**The defect formation energy and maximum shift of a host atom of point defects in crystals that contain iodine**

Calculations with PET-MAD-S 1.6 in UPET gave the defect formation energy and maximum shift of a host atom of 7 point defects in crystals that contain iodine. These values are collected in the table.

```
crystal,crystal structure,defect,defect formation energy (eV),max. shift of a host atom (Å)
CuI,zinc blende,"F interstitial, cell of 33 atoms",-2.23,0.36
Au2S3I,R-3m,"Au vacancy (6-fold site), cell of 23 atoms",-0.27,2.89
MgCuPI,Pmm2,"P vacancy, cell of 31 atoms",0.47,1.39
Ca2MgCdI2N2,Cmm2,"Mg-on-Ca antisite, cell of 32 atoms",0.86,0.16
ScCu2IN2,P-6m2,"Cu vacancy, cell of 23 atoms",0.95,0.17
La2Al2I,P6_3/mmc,"La vacancy, cell of 39 atoms",2.33,0.05
SrI2,fluorite,"Sr vacancy, cell of 23 atoms",6.99,0.10
```

The maximum shift of a host atom tends to fall as the defect formation energy rises. It is mostly smaller where the defect formation energy is higher. Check the Au vacancy in Au2S3I and the F interstitial in CuI for yourself. The Au vacancy in Au2S3I has the higher defect formation energy (−0.27 eV, against −2.23 eV for the F interstitial in CuI), yet its maximum shift of a host atom (2.89 Å) is larger than that of the F interstitial in CuI (0.36 Å). The maximum shift of a host atom ranges from 0.05 Å for the La vacancy in La2Al2I to 2.89 Å for the Au vacancy in Au2S3I. Each defect is neutral. Its energy assumes that atoms go to or come from the pure elements.